### The mean nearest-neighbour distance and surface energy of films with (010) faces

Calculations with SevenNet-0, carried out in SevenNet 0.13.0, provide the mean nearest-neighbour distance and surface energy of the 10 films with (010) faces listed in the table below.

<table>
<tr><th>crystal</th><th>crystal structure</th><th>film</th><th>mean nearest-neighbour distance (Å)</th><th>surface energy (J/m²)</th></tr>
<tr><td>Ge2N2O(010)</td><td>Cmc2_1</td><td>11.7 Å</td><td>1.79</td><td>1.455</td></tr>
<tr><td>Sc2Pt3Si2(010)</td><td>Pbam</td><td>4.3 Å</td><td>2.53</td><td>1.294</td></tr>
<tr><td>Si3Ge3SnC(010)</td><td>Cm</td><td>7.7 Å</td><td>2.18</td><td>0.680</td></tr>
<tr><td>TaAlO4(010)</td><td>Pbcn</td><td>16.9 Å</td><td>1.87</td><td>1.133</td></tr>
<tr><td>CoB4(010)</td><td>Pnnm</td><td>8.0 Å</td><td>1.77</td><td>3.352</td></tr>
<tr><td>YNi(010)</td><td>Pnma</td><td>8.2 Å</td><td>2.59</td><td>1.073</td></tr>
<tr><td>Ta2O5(010)</td><td>Pmmn</td><td>6.5 Å</td><td>1.94</td><td>0.610</td></tr>
<tr><td>CdSiN2(010)</td><td>Pna2_1</td><td>6.7 Å</td><td>1.83</td><td>1.491</td></tr>
<tr><td>YSc2N3(010)</td><td>Immm</td><td>9.4 Å</td><td>2.27</td><td>1.106</td></tr>
<tr><td>AlIn4Sb2P3(010)</td><td>Cm</td><td>4.3 Å</td><td>2.53</td><td>0.356</td></tr>
</table>

In most cases, a higher surface energy is accompanied by a smaller mean nearest-neighbour distance. Sc2Pt3Si2(010) departs from this tendency: its surface energy is higher than that of Ta2O5(010) (1.294 J/m² against 0.610 J/m²), yet its mean nearest-neighbour distance is larger (2.53 Å against 1.94 Å).